The table below lists the elastic constant C13, mean nearest-neighbour distance and elastic constant C33 of 6 crystals of two elements, all of which were calculated with PBEsol in SIESTA 5.4.2.

```
crystal,C13 (GPa),mean nearest-neighbour distance (Å),C33 (GPa)
WSe3 (P4/nmm),18,2.36,24
SrPb2 (CdI2 type),26,3.18,38
SnTe (R3m),38,3.16,70
ZnS (R3m),63,2.32,162
ZnS (P6_3mc),68,2.33,170
HfO2 (P4_2/nmc),77,2.06,332
```

Of all the crystals in the table, SrPb2 has the largest mean nearest-neighbour distance at 3.18 Å, while HfO2 has the smallest mean nearest-neighbour distance at 2.06 Å. Crystals with a larger mean nearest-neighbour distance tend to have a lower elastic constant C33, although this is a general tendency and not a strict rule.

One exception can be seen when comparing SrPb2 with WSe3. Although SrPb2 has the larger mean nearest-neighbour distance (3.18 Å against 2.36 Å), its elastic constant C33 of 38 GPa is higher than that of WSe3, which is 24 GPa. With a mean nearest-neighbour distance of 2.36 Å, WSe3 is very close to ZnS (P6_3mc) at 2.33 Å, yet the elastic constant C33 of WSe3 is 24 GPa compared with 170 GPa for ZnS (P6_3mc).